## Minimum optical phonon frequency and Debye temperature of crystals that contain cadmium from calculation

For 10 crystals that contain cadmium I calculated the minimum optical phonon frequency and Debye temperature with PET-OMat-S, running the calculations in UPET. The results are in the table that follows.

```
crystal	min. optical phonon at Γ (cm⁻¹)	elastic Debye temperature (K)
KNbCdWO6 (F-43m)	-71	452.0
MgCdCuO3 (Cmcm)	42	364.9
AlCd2O4 (spinel)	65	333.8
Mg3CdTe2Se2 (Pmmm)	-31	283.5
CdSn3O4 (Pm-3m)	-290	282.3
Mg3Cd3TeS5 (P3m1)	23	238.7
MnCdS2 (Cm)	41	231.0
Cd5Hg2S7 (R3m)	19	204.4
Cd3Hg3TeS5 (P3m1)	19	175.6
Cd3Hg3Te5Se (P3m1)	16	144.5
```

As far as this table goes, the Debye temperature does not follow the minimum optical phonon frequency in any recognisable way. Of all the crystals here, AlCd2O4 has the highest minimum optical phonon frequency (65 cm⁻¹), while CdSn3O4 has the lowest (-290 cm⁻¹). Where you see a negative phonon frequency in the table, read it as an imaginary frequency. It shows that the structure is not stable in this form.